Listed here are 11 crystals of three elements with their volume per atom, density and maximum atomic spin moment. The values were calculated with PBE, using VASP 6.6.1. Unlike the other columns, the mean atomic mass comes from the formula rather than from the calculations.

\begin{tabular}{lrrrrr}
\hline
crystal & structure & volume per atom (Å³) & density (g/cm³) & max. spin moment of an atom (μB) & mean atomic mass (u) \\
\hline
MnNiF4 & Cmmm & 12.39 & 4.237 & 4.47 & 31.60 \\
Nd2CoO4 & I4/mmm & 12.72 & 7.671 & 2.94 & 58.77 \\
NdClO & Cmme & 18.63 & 5.816 & 2.83 & 65.23 \\
MnPbO4 & Cmmm & 12.06 & 7.485 & 2.77 & 54.36 \\
FeCoNi2 & P4/mmm & 11.07 & 8.706 & 2.76 & 58.04 \\
Fe2Co3Ni3 & R-3m & 11.26 & 8.564 & 2.71 & 58.07 \\
FeAuIr6 & P4/mmm & 14.61 & 19.977 & 2.62 & 175.77 \\
Co4CuPd & P4/mmm & 14.93 & 7.522 & 1.90 & 67.62 \\
NbVTe5 & Amm2 & 35.11 & 5.283 & 1.88 & 111.69 \\
In2CoSn & P3m1 & 22.32 & 7.576 & 0.84 & 101.82 \\
Cu2As2O7 & C2/m & 13.34 & 4.403 & 0.58 & 35.36 \\
\hline
\end{tabular}

In this table the largest volume per atom belongs to NbVTe5 (35.11 Å³) and the smallest to FeCoNi2 (11.07 Å³). Crystals with a higher mean atomic mass tend to have a larger volume per atom as well, although the relation is not strict. Compared with MnNiF4, FeCoNi2 has the higher mean atomic mass (58.04 u against 31.60 u) and yet the smaller volume per atom (11.07 Å³ against 12.39 Å³). Averaged over the 3 crystals that contain nickel, the volume per atom is 11.57 Å³. The remaining crystals average 17.96 Å³.